Listed below are 13 crystals that contain iron together with their maximum atomic spin moments. The values come from RPBE calculations performed in VASP. The geometries were taken from an earlier relaxation performed with PBEsol. Of the quantities listed, the mean atomic mass is the one determined by the formula and not by the calculations.

```
crystal	structure	mean atomic mass (u)	max. spin moment of an atom (μB)
Fe7Ni3Pt4	Pm	96.24	2.809
BaFeF4	Cmc2_1	44.86	3.659
LuFe2	cubic Laves	95.55	1.724
ScFe2	cubic Laves	52.22	1.648
YAl8Fe4	I4/mmm	40.63	1.475
FeCo2O4	spinel	33.96	3.417
FePd6Pt	P4/mmm	111.18	3.288
La2FeSnS6	Fm-3m	64.47	1.518
FeIr2MoB2	Pmn2_1	92.98	2.286
LaFeNi4	P-6m2	71.59	2.595
MnFeW2Si4	Pmm2	73.85	1.234
FeNi	P4/mmm	57.27	2.585
Fe5CuSe6	P-3m1	68.05	2.241
```

Within this table, knowing the maximum atomic spin moment of a crystal gives little indication of its mean atomic mass. Among the crystals listed, BaFeF4 has the largest maximum atomic spin moment, at 3.659 μB, while MnFeW2Si4 has the smallest, at 1.234 μB.